The maximum shift of a host atom and outward shift of the neighbours shown here were calculated for 14 point defects in crystals that contain chlorine with the unnamed code at the PBE level.

| crystal | crystal structure | defect | max. shift of a host atom (Å) | mean outward shift of neighbours (Å) |
|---|---|---|---|---|
| Tl2WCl6 | Fm-3m | W vacancy, cell of 35 atoms | 0.765 | 0.35 |
| Cs2MoCl6 | Fm-3m | Mo vacancy, cell of 35 atoms | 0.706 | 0.71 |
| TiGaCl6 | – | Cl-on-Ga antisite, sheet, cell of 32 atoms | 0.555 | 0.44 |
| Sn6As3I2Cl | C2/m | I-on-As antisite (site 2 of 2), cell of 36 atoms | 0.508 | 0.39 |
| Cs4TiGeCl12 | R-3m | Cl vacancy (next to 1 Ti), cell of 35 atoms | 0.391 | 0.35 |
| CaClF | P6_3/mmc | Ca vacancy, cell of 23 atoms | 0.348 | 0.35 |
| LiAgCl2 | Pmn2_1 | Ag vacancy, +0.5% biaxial strain in the (001) plane, cell of 31 atoms | 0.228 | 0.04 |
| Cs2CoNiCl6 | P-3m1 | Cl vacancy, cell of 29 atoms | 0.212 | 0.17 |
| CsRbNi2Cl6 | P-6m2 | Cl vacancy (site 2 of 2), cell of 29 atoms | 0.211 | 0.13 |
| YZrCl2 | – | Y-on-Zr antisite, sheet, cell of 36 atoms | 0.195 | 0.19 |
| Ca3Cu2Cl2O4 | I4/mmm | O vacancy, cell of 43 atoms | 0.167 | -0.09 |
| Na4Li2MnCl8 | I4/mmm | Na-on-Li antisite, cell of 30 atoms | 0.141 | 0.10 |
| CoCl2 | – | Co-on-Cl antisite, sheet, cell of 36 atoms | 0.120 | -0.06 |
| Cs2Rb2BrCl3 | Pmm2 | Cl vacancy (next to 2 Br, 4 Cl, 4 Cs and 4 Rb), +0.8% biaxial strain in the (100) plane, cell of 31 atoms | 0.053 | 0.02 |

Maximum shift of a host atom and outward shift of the neighbours mostly change together, with larger maximum shifts of a host atom going along with larger outward shifts of the neighbours. Compare the Ag vacancy in LiAgCl2 and the Y-on-Zr antisite in YZrCl2. With 0.228 Å, the maximum shift of a host atom of the Ag vacancy in LiAgCl2 is larger than the 0.195 Å of the Y-on-Zr antisite in YZrCl2, yet its outward shift of the neighbours, 0.04 Å, is smaller than 0.19 Å. A further case is the W vacancy in Tl2WCl6 against the Cl-on-Ga antisite in TiGaCl6. Although the W vacancy in Tl2WCl6 has the larger maximum shift of a host atom (0.765 Å versus 0.555 Å), its outward shift of the neighbours is smaller, at 0.35 Å compared with 0.44 Å for the Cl-on-Ga antisite in TiGaCl6. The W vacancy in Tl2WCl6 has the largest maximum shift of a host atom in the table (0.765 Å), and the Cl vacancy in Cs2Rb2BrCl3 has the smallest maximum shift of a host atom (0.053 Å).